Computed volume per atom and formation energy of selected crystals that contain platinum

We calculated the volume per atom and formation energy of 11 crystals that contain platinum with PET-OMAD-S, using UPET. The results are collected in the table. Unlike the other columns, the mean atomic mass is taken from the formula, not from the calculations.

| crystal | structure | volume per atom (Å³) | mean atomic mass (u) | formation energy (eV/atom) |
|---|---|---|---|---|
| HfPt3Si4 | Pm | 15.708 | 109.5 | -0.629 |
| La2ZnPtGe2 | P-6m2 | 22.488 | 113.9 | -0.935 |
| ZrPtGe | half-Heusler | 19.223 | 119.6 | -1.036 |
| Ag3Pt | P6_3/mmc | 16.126 | 129.7 | 0.036 |
| PtGe | Pnma | 16.138 | 133.9 | -0.511 |
| In2Cd3Pt3 | Pmm2 | 17.811 | 144.0 | -0.193 |
| PdPt | P4/nmm | 14.754 | 150.8 | -0.012 |
| Pt6SiSn2 | P-6 | 16.351 | 159.6 | -0.417 |
| HfPt2 | I4/mmm | 16.788 | 189.6 | -1.032 |
| AuPt3 | Cu3Au type | 15.463 | 195.6 | 0.053 |
| AuPt | Imma | 15.886 | 196.0 | 0.055 |

Crystals with a larger volume per atom mostly have a lower formation energy. Compare In2Cd3Pt3 with HfPt3Si4. The volume per atom of In2Cd3Pt3 is larger (17.811 Å³ against 15.708 Å³), while its formation energy is higher (-0.193 eV/atom against -0.629 eV/atom), contrary to the tendency. Another such case is AuPt compared with PdPt. The volume per atom of AuPt, 15.886 Å³, is larger than the 14.754 Å³ found for PdPt, yet the formation energy of AuPt (0.055 eV/atom) is higher than that of PdPt (-0.012 eV/atom).